This table covers effective electron mass and volume per atom for 10 crystals that contain boron. The numbers come from calculations. They were run in GPAW 26.7.0 with r2SCAN.

```
crystal      structure  electron mass (mₑ)  volume per atom (Å³)
Na3BSeS2          C2/c                1.31                  21.7
Na3BS3            C2/c                1.57                  20.5
Ga3BP4           P-43m                0.27                  18.1
BSb        zinc blende                0.33                  17.9
InBN2            P-4m2                0.19                  10.0
Al3BN4           P-43m                0.46                   9.3
MgCdB4H16         Cmm2                0.58                   8.9
B2PN            Pmn2_1                0.62                   8.7
B3PN2             Imm2                0.33                   7.7
BN            wurtzite                0.41                   5.9
```

- There is no clear trend between the effective electron mass and the volume per atom. High and low values are mixed.
- Among these crystals, Na3BS3 has the largest effective electron mass. InBN2 has the smallest one.
- 5 of the crystals contain nitrogen. Their mean effective electron mass is 0.40 mₑ. For the others it is 0.81 mₑ.